The density of states near the Fermi level, surface energy and work function of films that contain antimony

For this report I calculated the density of states near the Fermi level, surface energy and work function of 16 films that contain antimony with r2SCAN, using the unnamed code, and the results are collected in the table.

| crystal | crystal structure | film | DOS within 0.2 eV of the Fermi level (states/eV per atom) | surface energy (J/m²) | work function (eV) |
|---|---|---|---|---|---|
| Sc2Sb(101) | P4/nmm | 11.0 Å | 1.27 | 1.5 | 2.8 |
| PaSb2(100) | P4/nmm | 6.4 Å | 1.21 | 1.1 | 3.9 |
| YScSb(100) | P4/nmm | 10.7 Å | 1.08 | 1.2 | 3.6 |
| Ti5AlSb2(101) | I4/mcm | 11.5 Å | 1.00 | 1.7 | 3.9 |
| Ni2SbAs(11-20) | P-6m2 | 5.6 Å | 0.64 | 1.1 | 4.8 |
| ThSb(001) | rock salt | 9.4 Å | 0.58 | 0.7 | 3.2 |
| In3SbTe2(100) | Immm | 6.5 Å | 0.54 | 0.5 | 4.4 |
| La2SbTe3(100) | P4/nmm | 4.4 Å | 0.53 | 0.5 | 5.3 |
| NiSb2(010) | Pnnm | 12.5 Å | 0.50 | 0.8 | 4.6 |
| ThSb2(100) | P4/nmm | 10.9 Å | 0.48 | 1.1 | 4.2 |
| NiSbS(001) | P2_13 | 11.7 Å | 0.42 | 0.5 | 4.8 |
| InNiPdSb(100) | Pmn2_1 | 7.3 Å | 0.42 | 1.1 | 4.5 |
| GeSb2Te4(10-11) | R-3m | 11.0 Å | 0.30 | 0.2 | 4.9 |
| InBSbN(11-20) | R3m | 9.0 Å | 0.26 | 0.5 | 4.5 |
| Ga2InB2Sb5(11-20) | R3m | 6.1 Å | 0.12 | 0.3 | 4.2 |
| AlInSbN(11-20) | P3m1 | 9.7 Å | 0.08 | 0.2 | 4.6 |

As far as I can see, the surface energy tends to be higher where the density of states near the Fermi level is higher, with some exceptions. An example that breaks the pattern is In3SbTe2(100) compared with InNiPdSb(100). Its density of states near the Fermi level (0.54 states/eV per atom) is higher than that of InNiPdSb(100) (0.42 states/eV per atom), and still its surface energy (0.5 J/m²) is lower than the 1.1 J/m² of InNiPdSb(100).

ThSb(001) is another exception: its density of states near the Fermi level is higher than that of ThSb2(100) (0.58 states/eV per atom against 0.48 states/eV per atom), but its surface energy is lower (0.7 J/m² against 1.1 J/m²). If I only take the 5 crystals that contain indium, the mean density of states near the Fermi level is 0.28 states/eV per atom. The other crystals give a mean of 0.73 states/eV per atom.